A table of crystals of space group P2/m that contain sulfur with their formation energy, mean nearest-neighbour distance and lattice parameter b

The table lists 10 crystals of space group P2/m that contain sulfur with their formation energy, mean nearest-neighbour distance and lattice parameter b, calculated with LDA in SIESTA.

```
crystal    formation energy (eV/atom)  mean nearest-neighbour distance (Å)  b (Å)
ZrHf3S8                         -1.82                                2.513  3.562
ZrHf2TiS8                       -1.75                                2.473  3.515
TiPtS4                          -1.01                                2.397  3.455
HfPtSe2S2                       -0.96                                2.475  3.626
ZrPtSe2S2                       -0.95                                2.484  3.655
TaBiS4                          -0.89                                2.484  3.566
TiPtSe2S2                       -0.84                                2.446  3.514
PtMoS4                          -0.59                                2.392  3.354
Cd8Se5S3                        -0.55                                2.734  3.894
Pt2Se3S                         -0.37                                2.457  3.695
```

- Crystals with a larger mean nearest-neighbour distance mostly have a larger lattice parameter b as well.
- The tendency does not hold for ZrHf3S8 and Pt2Se3S. Although ZrHf3S8 has the larger mean nearest-neighbour distance, 2.513 Å compared with 2.457 Å, its lattice parameter b of 3.562 Å is smaller than the 3.695 Å of Pt2Se3S.
- One element descends its group in the series TiPtSe2S2 3.514 Å, ZrPtSe2S2 3.655 Å, HfPtSe2S2 3.626 Å, yet the lattice parameter b goes up and down rather than steadily one way.